Values of net spin moment per atom and maximum zone-centre phonon frequency without LO shift for 10 crystals of two elements follow. They were calculated with r2SCAN in VASP.

```
crystal,structure,net moment per atom (μB),"max. phonon at Γ, no LO shift (cm⁻¹)"
FeF2,rutile,0.000,508
Fe3Si,Cu3Au type,1.880,356
SmH2,fluorite,1.982,873
FePd,P4/mmm,1.745,248
GdAg,CsCl type,3.792,106
FeSb,P6/mmm,1.342,222
MnO,wurtzite,2.500,447
Fe3Sn,Cu3Au type,1.979,266
CrIr3,Cu3Au type,0.363,193
FeRh,CsCl type,2.195,204
```

Here the maximum zone-centre phonon frequency without LO shift says little about the net spin moment per atom.